Calculations with MACE-MPA-0 in MACE 0.3.16 give the elastic constant C11 and Debye temperature for each of the 16 crystals of space group R3 in the table.

```
crystal      C11 (GPa)  elastic Debye temperature (K)
BaCo2SbAsO8        129                         316.55
FeNi2TeO6          285                         497.71
Cr3MoSi4           306                         599.60
ZnCdGe2O6          278                         390.24
BaSc2SnO6          237                         457.84
Sc2AlInO6          305                         613.47
NaSn2BiO6          206                         399.24
NiPbBi2O6          181                         284.00
NaLiZrMoO6         166                         493.74
LuTaPb2O6          187                         264.72
Gd2AlGaO6          259                         420.33
NiSnBi2O6          199                         331.86
TaWMoN3            655                         563.95
MgBe4Au3           172                         233.76
Li2TaNbO6          197                         509.97
InCuGe2O6          286                         449.47
```

The Debye temperature mostly follows the elastic constant C11: crystals with a higher elastic constant C11 generally show a higher Debye temperature. The trend does not hold for ZnCdGe2O6 and NaLiZrMoO6. Although ZnCdGe2O6 has the higher elastic constant C11, 278 GPa compared with 166 GPa, its Debye temperature of 390.24 K is lower than that of NaLiZrMoO6, 493.74 K. Another case is Gd2AlGaO6 against Li2TaNbO6. With 259 GPa, Gd2AlGaO6 has a higher elastic constant C11 than Li2TaNbO6, which has 197 GPa. Even so, the Debye temperature of Gd2AlGaO6, 420.33 K, is lower than that of Li2TaNbO6, 509.97 K. The elastic constant C11 of NiSnBi2O6 (199 GPa) is close to that of Li2TaNbO6 (197 GPa). Their Debye temperature, however, differs clearly, at 331.86 K against 509.97 K.